The table lists densities of states near the Fermi level for 13 crystals of three elements, calculated with optB88-vdW in VASP. Before these calculations, the structures were relaxed with r2SCAN. Unlike the other columns, the mean atomic mass comes from the formula and was not calculated.

```
crystal   structure  DOS within 0.2 eV of the Fermi level (states/eV per atom)  mean atomic mass (u)
HfTa2Ge6       C222                                                      0.263                 108.5
TaSi3C4        P3m1                                                      0.309                  39.2
SrCu2O3        Cmmm                                                      0.315                  43.8
Ta2SiC       Pmc2_1                                                      0.332                 100.5
Cu3SbTe4      I-42m                                                      0.369                 102.8
Au3PdSn        P3m1                                                      0.421                 163.2
Pt4GeTe5       R-3m                                                      0.454                 149.1
TaNb3N4        R-3m                                                      0.465                  64.5
Hf3Nb3C4       P3m1                                                      0.511                  86.2
MnCu2Sn        Cmcm                                                      0.520                  75.2
Hg3PbTe4      Pm-3m                                                      0.583                 164.9
Ti5Se3S          Cm                                                      0.776                  56.5
TaCoCu         Imma                                                      1.232                 101.1
```

We see no clear relation between the mean atomic mass and the density of states near the Fermi level here. For the density of states near the Fermi level, the two ends of the table are HfTa2Ge6 at 0.263 states/eV per atom and TaCoCu at 1.232 states/eV per atom.